Below are the band gaps of 10 crystals of space group P-4m2. The values are results of G0W0@PBE calculations carried out with VASP. The crystal structures had been relaxed with PBEsol before these calculations. The column of mean atomic mass is derived from the formula of each crystal rather than calculated.

```
crystal    band gap (eV)  mean atomic mass (u)
Zr3TiO8            3.835                 37.46
HfSn3O8            2.477                 55.22
Zn4Te3Se           1.987                 90.41
ScBN2              1.755                 20.95
NaTiCuN2           1.551                 32.48
Al4Sb3As           1.489                 68.52
Li2AlGaC2          1.439                 22.43
SiPbC2             1.369                 64.83
Al3GaSb4           1.318                 79.71
CaScGaC2           1.231                 35.76
```

No clear relation between the band gap and the mean atomic mass can be seen in this table. With 3.835 eV, Zr3TiO8 has the largest band gap in the table, while CaScGaC2 has the smallest, 1.231 eV. Averaged over the 3 crystals that contain gallium, the band gap is 1.329 eV, compared with 2.066 eV for the remaining crystals.